### Maximum zone-centre phonon frequency without LO shift, mean nearest-neighbour distance and band gap of crystals of three elements

The table below lists the maximum zone-centre phonon frequency without LO shift, mean nearest-neighbour distance and band gap of 10 crystals of three elements, calculated with PBE+D4 in CP2K. Mean atomic masses were taken from the formulas, not from the calculations.

<table>
<tr><th>crystal</th><th>mean atomic mass (u)</th><th>max. phonon at Γ, no LO shift (cm⁻¹)</th><th>mean nearest-neighbour distance (Å)</th><th>band gap (eV)</th></tr>
<tr><td>HgAs2O6 (P-31m)</td><td>49.60</td><td>691</td><td>1.928</td><td>0.56</td></tr>
<tr><td>ZnCdO2 (R3m)</td><td>52.45</td><td>532</td><td>2.035</td><td>0.00</td></tr>
<tr><td>In3AsP2 (I-4m2)</td><td>80.22</td><td>318</td><td>2.580</td><td>0.19</td></tr>
<tr><td>In3AsP2 (Imm2)</td><td>80.22</td><td>325</td><td>2.572</td><td>0.18</td></tr>
<tr><td>GaTlP2 (R3m)</td><td>84.01</td><td>350</td><td>2.425</td><td>0.00</td></tr>
<tr><td>GaInSe2 (R3m)</td><td>85.62</td><td>268</td><td>2.575</td><td>0.31</td></tr>
<tr><td>ZnIn2Se4 (I-4)</td><td>87.27</td><td>237</td><td>2.524</td><td>0.94</td></tr>
<tr><td>GaIn2As3 (I-4m2)</td><td>87.35</td><td>237</td><td>2.569</td><td>0.00</td></tr>
<tr><td>BiSbSe3 (R3m)</td><td>113.53</td><td>196</td><td>2.878</td><td>0.00</td></tr>
<tr><td>HgZnTe2 (P-4m2)</td><td>130.29</td><td>143</td><td>2.709</td><td>0.22</td></tr>
</table>

Where the mean atomic mass is higher, the maximum zone-centre phonon frequency without LO shift is usually lower. In3AsP2 (I-4m2) and GaTlP2 break the rule: GaTlP2 has a higher mean atomic mass (84.01 u against 80.22 u) and still a higher maximum zone-centre phonon frequency without LO shift (350 cm⁻¹ against 318 cm⁻¹). Among these crystals, HgZnTe2 has the lowest maximum zone-centre phonon frequency without LO shift (143 cm⁻¹) and HgAs2O6 the highest (691 cm⁻¹).